Surface energy, electron affinity and ionisation energy in a set of films that contain lithium

For 6 films that contain lithium, the surface energy, electron affinity and ionisation energy were calculated with r2SCAN+rVV10, using the unnamed code, and are listed in the table.

| crystal | crystal structure | film | surface energy (J/m²) | electron affinity (eV) | ionisation energy (eV) |
|---|---|---|---|---|---|
| LiTaO3(11-20) | R3c | 5.2 Å | 1.4 | 2.16 | 6.6 |
| LiNbO3(11-20) | R3c | 5.1 Å | 1.2 | 2.56 | 6.6 |
| Li3PS4(100) | I-42m | 11.1 Å | 0.6 | 3.35 | 6.0 |
| LiNiSO(11-20) | P3m1 | 6.0 Å | 0.6 | 5.15 | 5.2 |
| LiInSe2(010) | Pna2_1 | 17.1 Å | 0.5 | 4.06 | 6.3 |
| Na3LiAgBr2Cl3(100) | Imm2 | 7.9 Å | 0.4 | 2.90 | 5.8 |

Crystals with a larger electron affinity tend to have a lower ionisation energy. One exception is LiInSe2(010). Its electron affinity of 4.06 eV is larger than the 2.90 eV of Na3LiAgBr2Cl3(100), but its ionisation energy, 6.3 eV, is higher than that of Na3LiAgBr2Cl3(100), 5.8 eV.